Calculated band gap and longitudinal speed of sound for crystals of three elements

The table below lists the band gap and longitudinal speed of sound of 9 crystals of three elements. All values were calculated with PBEsol+D3(BJ)-ATM in the unnamed plane-wave code.

<table>
<tr><th>crystal</th><th>band gap (eV)</th><th>longitudinal speed of sound (km/s)</th></tr>
<tr><td>HgZnTe2 (P-4m2)</td><td>0.2</td><td>3.2</td></tr>
<tr><td>Zn3HgTe4 (P-43m)</td><td>0.8</td><td>3.5</td></tr>
<tr><td>CaMg2Bi2 (P-3m1)</td><td>0.6</td><td>3.6</td></tr>
<tr><td>CaMg2Sb2 (P-3m1)</td><td>0.6</td><td>4.6</td></tr>
<tr><td>NaMgAs (P4/nmm)</td><td>1.2</td><td>4.7</td></tr>
<tr><td>NaMgP (P4/nmm)</td><td>1.8</td><td>6.0</td></tr>
<tr><td>ZrGeO4 (I-4m2)</td><td>3.2</td><td>7.1</td></tr>
<tr><td>YAlO3 (Imma)</td><td>4.4</td><td>8.0</td></tr>
<tr><td>YAlO3 (cubic perovskite)</td><td>2.8</td><td>8.8</td></tr>
</table>

Among these crystals the longitudinal speed of sound is highest for YAlO3 (cubic perovskite) and lowest for HgZnTe2, with values of 8.8 km/s and 3.2 km/s. As a rule, crystals with a larger band gap also have a higher longitudinal speed of sound, though the tendency is not strict. Compare Zn3HgTe4 with CaMg2Sb2: the band gap of Zn3HgTe4 is larger (0.8 eV against 0.6 eV), while its longitudinal speed of sound is lower (3.5 km/s against 4.6 km/s). This runs against the tendency. A mean longitudinal speed of sound of 8.0 km/s is found for the 3 crystals that contain oxygen, against 4.3 km/s for all other crystals in the table.

Calculated band gaps at the PBEsol+D3(BJ)-ATM level are usually below the measured ones.